The table below lists maximum gap near the Fermi level and maximum shift of a host atom for 10 point defects in crystals that contain titanium. These are calculated values, obtained with PBE using VASP 6.6.1.

```
crystal    crystal structure                                             defect  max. gap near the Fermi level (eV)  max. shift of a host atom (Å)
Ba2ZrTiO6              Fm-3m                   O interstitial, cell of 31 atoms                                 2.3                          0.809
ZrHfTi2O8                 Pm  Zr-on-Ti antisite (site 1 of 2), cell of 24 atoms                                 3.5                          0.485
HfTiPb2O6               Pmm2         O vacancy (next to 2 Ti), cell of 29 atoms                                 1.4                          0.255
TiSnPb2O6               Pmm2         O vacancy (next to 2 Sn), cell of 29 atoms                                 1.2                          0.230
MgTi2MnO6                 R3                       Mg vacancy, cell of 39 atoms                                 0.8                          0.214
TiSiC2                  P3m1   C-on-Si antisite (site 1 of 2), cell of 32 atoms                                 1.0                          0.203
Hf2TiVO8                  Pm   V-on-Hf antisite (site 2 of 2), cell of 24 atoms                                 2.2                          0.191
Zr2HfTiO8              P-42m                Ti-on-Zr antisite, cell of 24 atoms                                 2.6                          0.186
HfTiO4                  Pmma                Ti-on-Hf antisite, cell of 24 atoms                                 3.5                          0.110
Y2Ti2O7                Fd-3m          O vacancy (next to 4 Y), cell of 43 atoms                                 2.2                          0.072
```

The maximum shift of a host atom does not say much about the maximum gap near the Fermi level here. The two do not follow any clear pattern. If you take only the 3 crystals that contain zirconium, their mean maximum shift of a host atom is 0.493 Å. For the others it is 0.182 Å. The largest maximum shift of a host atom in the table belongs to the O interstitial in Ba2ZrTiO6 (0.809 Å), and the smallest to the O vacancy in Y2Ti2O7 (0.072 Å).